This table collects calculated longitudinal speed of sound, mean nearest-neighbour distance and Poisson's ratio for 12 crystals that contain oxygen, obtained with SevenNet-l3i5 in SevenNet.

```
crystal             longitudinal speed of sound (km/s)  mean nearest-neighbour distance (Å)  Poisson's ratio
Bi8Te3SeO8 (C2/m)                                 3.31                               2.5611           0.3390
ScRuBi2O6 (R3)                                    4.52                               2.1402           0.3491
Na2MnZnO4 (P-6m2)                                 5.00                               2.0135           0.3336
MgZn3Cd2O6 (Cm)                                   5.30                               2.0268           0.3791
LaTi2BiO6 (P4/mmm)                                5.45                               2.1291           0.3764
BaHf2PbO6 (P4/mmm)                                5.52                               2.2573           0.2694
YGaO3 (R3c)                                       6.03                               2.0233           0.2960
ZnCu2SiO4 (P-3m1)                                 6.06                               1.8797           0.3930
LaYSi2O7 (C2/m)                                   6.37                               1.7687           0.3555
HfGeSn2O8 (P2/m)                                  6.60                               2.0156           0.2901
Nb3VO8 (Pmmm)                                     6.98                               2.0184           0.3493
Al4CdSnO8 (C2/m)                                  7.06                               1.9174           0.3501
```

In general, the mean nearest-neighbour distance is smaller where the longitudinal speed of sound is higher. BaHf2PbO6 and Na2MnZnO4 are one exception to this tendency: BaHf2PbO6 has the higher longitudinal speed of sound (5.52 km/s against 5.00 km/s), yet its mean nearest-neighbour distance is larger (2.2573 Å against 2.0135 Å). Al4CdSnO8 has the highest longitudinal speed of sound in the set, 7.06 km/s, while Bi8Te3SeO8 has the lowest longitudinal speed of sound, 3.31 km/s.